Minimum direct gaps of crystals of space group R-3 that contain oxygen

Calculation setup: r2SCAN, code VASP 6.6.1. The table gives minimum direct gaps for 15 crystals of space group R-3 that contain oxygen. Before these calculations, all crystal structures were relaxed with PBE. Note on the mass column: it is determined by the formula and involves no calculation.

```json
[
  {"crystal": "Li2TaVO6", "mean atomic mass (u)": 34.18, "minimum direct gap (eV)": 1.82},
  {"crystal": "ZnSnO3", "mean atomic mass (u)": 46.42, "minimum direct gap (eV)": 1.94},
  {"crystal": "ZnIn2SiO6", "mean atomic mass (u)": 41.91, "minimum direct gap (eV)": 2.19},
  {"crystal": "Na2TaNbO6", "mean atomic mass (u)": 41.58, "minimum direct gap (eV)": 2.68},
  {"crystal": "ZnGeO3", "mean atomic mass (u)": 37.20, "minimum direct gap (eV)": 2.89},
  {"crystal": "LaTaPb2O6", "mean atomic mass (u)": 83.03, "minimum direct gap (eV)": 3.23},
  {"crystal": "Y6TeO12", "mean atomic mass (u)": 44.90, "minimum direct gap (eV)": 3.31},
  {"crystal": "La2WO6", "mean atomic mass (u)": 61.96, "minimum direct gap (eV)": 3.36},
  {"crystal": "Ba2LaTaO6", "mean atomic mass (u)": 69.05, "minimum direct gap (eV)": 4.22},
  {"crystal": "SnPbB2O6", "mean atomic mass (u)": 44.35, "minimum direct gap (eV)": 4.31},
  {"crystal": "La3ScO6", "mean atomic mass (u)": 55.77, "minimum direct gap (eV)": 4.49},
  {"crystal": "ZnSiO3", "mean atomic mass (u)": 28.29, "minimum direct gap (eV)": 4.50},
  {"crystal": "LiTaO3", "mean atomic mass (u)": 47.18, "minimum direct gap (eV)": 4.90},
  {"crystal": "MgCdC2O6", "mean atomic mass (u)": 25.67, "minimum direct gap (eV)": 4.95},
  {"crystal": "Al2O3", "mean atomic mass (u)": 20.39, "minimum direct gap (eV)": 6.62}
]
```

Minimum direct gap ranges from 1.82 eV for Li2TaVO6 to 6.62 eV for Al2O3. I see no consistent connection between mean atomic mass and minimum direct gap in these data.

For ZnSiO3 4.50 eV, ZnGeO3 2.89 eV, ZnSnO3 1.94 eV, where one element moves down its group, each step gives a smaller value of minimum direct gap. With mean atomic mass at 46.42 u and 47.18 u, ZnSnO3 and LiTaO3 are almost equal there, yet their minimum direct gap differs: 1.94 eV against 4.90 eV.